# Computed mean nearest-neighbour distance and minimum direct gap for a set of crystals of space group P2_1/c

This section reports the mean nearest-neighbour distance and minimum direct gap of 13 crystals of space group P2_1/c. The values were calculated with VASP, using r2SCAN+D3(BJ).

```
crystal,mean nearest-neighbour distance (Å),minimum direct gap (eV)
Se,2.3378,1.509
SiBr4,2.1937,4.752
H3CF,1.1546,7.747
Te3Cl2,2.5875,1.585
Hg2MoO4,1.8909,2.111
ZrSe2,2.6702,1.010
SbTeI,2.9074,1.173
S3Cl2,2.0949,2.089
InI3,2.7176,2.566
CuTe2I,2.5567,1.015
H3CBr,1.2589,4.870
Se3Cl2,2.3016,1.858
AsS,2.2392,1.996
```

An inverse relation between minimum direct gap and mean nearest-neighbour distance is observed: a larger minimum direct gap mostly goes with a smaller mean nearest-neighbour distance. Compare InI3 and Se: the minimum direct gap is larger for InI3 (2.566 eV against 1.509 eV), whereas the mean nearest-neighbour distance of InI3 is larger (2.7176 Å against 2.3378 Å). This does not follow the tendency.

The smallest mean nearest-neighbour distance was calculated for H3CF, 1.1546 Å, whereas SbTeI reaches the largest mean nearest-neighbour distance in the set, 2.9074 Å. Descending the group for the exchanged element (S3Cl2 2.0949 Å, Se3Cl2 2.3016 Å, Te3Cl2 2.5875 Å), each step raises the mean nearest-neighbour distance.